**The mean nearest-neighbour distance and density of crystals that contain copper**

The table collects calculated mean nearest-neighbour distance and density for 11 crystals that contain copper. The method was PET-OMat-S, and the program UPET 0.3.1. The mean atomic mass is not a result of the calculations. It follows directly from the chemical formula.

```
crystal      structure  mean nearest-neighbour distance (Å)  mean atomic mass (u)  density (g/cm³)
Ba2YCu3O8       P4/mmm                                2.130                  48.7            6.329
Al5Ni2Cu2Rh         Cm                                2.441                  48.2            5.793
Co6Ni5Cu          P3m1                                2.463                  59.2            9.055
Ta4Co7Cu          C2/m                                2.503                 100.0           13.011
Al5Cu3AgAu          Cm                                2.505                  63.0            6.764
ZnCu2           I4/mmm                                2.568                  64.2            8.483
Zn2Cu5            R-3m                                2.577                  64.1            8.527
Al5Cu3Pt2       P4/mmm                                2.622                  71.6            8.506
ZrCu2Pd         P4/mmm                                2.733                  81.2            8.727
MgCuBi          P4/nmm                                2.811                  98.9            7.583
In2CuRh         P4/mmm                                2.811                  99.0            9.615
```

As a rule, though not always, the crystals whose mean atomic mass is higher are also those whose mean nearest-neighbour distance is larger. Not every pair fits, however. For Ta4Co7Cu and Al5Cu3Pt2 the mean atomic mass is 100.0 u and 71.6 u, and the mean nearest-neighbour distance is 2.503 Å and 2.622 Å, so the higher mean atomic mass here goes with the smaller mean nearest-neighbour distance.